The mean nearest-neighbour distance and density below were calculated for 6 crystals that contain molybdenum with r2SCAN+D3(BJ), using VASP. Unlike the other columns, mean atomic mass is taken from the formula rather than calculated.

```json
[
  {"crystal": "WMo3Te5Se3 (Pm)", "mean atomic mass (u)": 112.22, "mean nearest-neighbour distance (Å)": 2.655, "density (g/cm³)": 7.814},
  {"crystal": "ZrMoS4 (R3m)", "mean atomic mass (u)": 52.57, "mean nearest-neighbour distance (Å)": 2.488, "density (g/cm³)": 4.394},
  {"crystal": "MoSeS (P-6m2)", "mean atomic mass (u)": 68.99, "mean nearest-neighbour distance (Å)": 2.455, "density (g/cm³)": 5.993},
  {"crystal": "Mo4Te3Se5 (Pm)", "mean atomic mass (u)": 96.79, "mean nearest-neighbour distance (Å)": 2.575, "density (g/cm³)": 7.167},
  {"crystal": "W2Mo2Te5Se3 (Pm)", "mean atomic mass (u)": 119.54, "mean nearest-neighbour distance (Å)": 2.647, "density (g/cm³)": 8.270},
  {"crystal": "VMo3Se8 (Pmm2)", "mean atomic mass (u)": 80.88, "mean nearest-neighbour distance (Å)": 2.506, "density (g/cm³)": 6.624}
]
```

Mean nearest-neighbour distance ranges from 2.455 Å for MoSeS to 2.655 Å for WMo3Te5Se3. By and large, the crystals with the larger mean nearest-neighbour distance are also those with the higher density. Compare WMo3Te5Se3 with W2Mo2Te5Se3. With 2.655 Å, WMo3Te5Se3 has the larger mean nearest-neighbour distance (against 2.647 Å), yet its density of 7.814 g/cm³ is lower than the 8.270 g/cm³ of W2Mo2Te5Se3.